For 11 crystals of space group P4/nmm, the volume per atom and density listed here come from calculations with rev-vdW-DF2, carried out in CP2K. The mean atomic mass listed in the table is not a result of the calculations. It follows directly from the chemical formula.

| crystal | volume per atom (Å³) | density (g/cm³) | mean atomic mass (u) |
|---|---|---|---|
| TiPdGe | 16.27 | 7.721 | 76 |
| PdWGe | 16.40 | 12.245 | 121 |
| TiAu | 16.80 | 12.098 | 122 |
| ZrS | 17.87 | 5.728 | 62 |
| NbGeSb | 19.84 | 8.017 | 96 |
| ZrGeSb | 21.84 | 7.239 | 95 |
| LiAuSb | 23.00 | 7.839 | 109 |
| BaBiS2F | 25.43 | 5.608 | 86 |
| SrIF | 26.92 | 4.801 | 78 |
| PbIF | 27.52 | 7.103 | 118 |
| BaGeBr4 | 32.06 | 4.571 | 88 |

The volume per atom and the density tend to pull in opposite directions: where the volume per atom is larger, the density is usually lower. Not every crystal follows suit. Although LiAuSb exceeds ZrS in volume per atom, with 23.00 Å³ against 17.87 Å³, its density of 7.839 g/cm³ is higher than that of ZrS, which is 5.728 g/cm³.

At first sight it seems odd that LiAuSb is the denser of the two, since its atoms take up more room than those of ZrS. The explanation lies in their mass: the atoms of LiAuSb weigh 109 u on average, against 62 u for ZrS, and that is enough to outweigh the larger volume per atom. Also at odds with the trend are TiAu and TiPdGe. The volume per atom of TiAu is larger (16.80 Å³ against 16.27 Å³ for TiPdGe), and yet TiPdGe shows a density of 7.721 g/cm³ while that of TiAu is 12.098 g/cm³, so it is TiAu whose density is higher. Why is TiAu denser than TiPdGe when its volume per atom is larger? Because its atoms are heavier on average, 122 u against 76 u, and the greater mass more than makes up for the extra room. Averaged over the 3 crystals that contain fluorine, the volume per atom comes to 26.62 Å³. The remaining crystals average 20.51 Å³. Close as TiPdGe and PdWGe are in volume per atom (16.27 Å³ and 16.40 Å³), they stand well apart in density: 7.721 g/cm³ for TiPdGe, 12.245 g/cm³ for PdWGe.